Runs in the chgnet package with CHGNet 0.3.0 gave the mean nearest-neighbour distance and surface energy of the 12 films with (110) faces listed in the table.

```
crystal         crystal structure    film  mean nearest-neighbour distance (Å)  surface energy (J/m²)
Ta(110)                       bcc   7.0 Å                               2.8026                  1.950
AlN(110)              zinc blende  15.5 Å                               1.8716                  1.644
Si2N2O(110)                Cmc2_1   4.7 Å                               1.6575                  1.562
Pd(110)                       fcc  12.5 Å                               2.7293                  1.206
TiCo(110)               CsCl type  10.5 Å                               2.4780                  1.189
FePd(110)                  P4/mmm   3.8 Å                               2.5268                  0.970
MnNi2Sn(110)              Heusler   6.4 Å                               2.5500                  0.790
Mg3ZnO4(110)               P4/mmm   4.2 Å                               2.1110                  0.733
ScS(110)                rock salt   7.3 Å                               2.5411                  0.432
CaHg(110)               CsCl type   7.9 Å                               3.2539                  0.331
Cs2GaAgF6(110)              Fm-3m  12.7 Å                               2.1886                  0.226
MgZnSe2(110)               P4/mmm   8.2 Å                               2.6349                  0.155
```

At the top of the range for mean nearest-neighbour distance stood CaHg(110) with 3.2539 Å, and at the bottom stood Si2N2O(110) with 1.6575 Å. Comparing the surface energy with the mean nearest-neighbour distance gave no clear pattern for this set.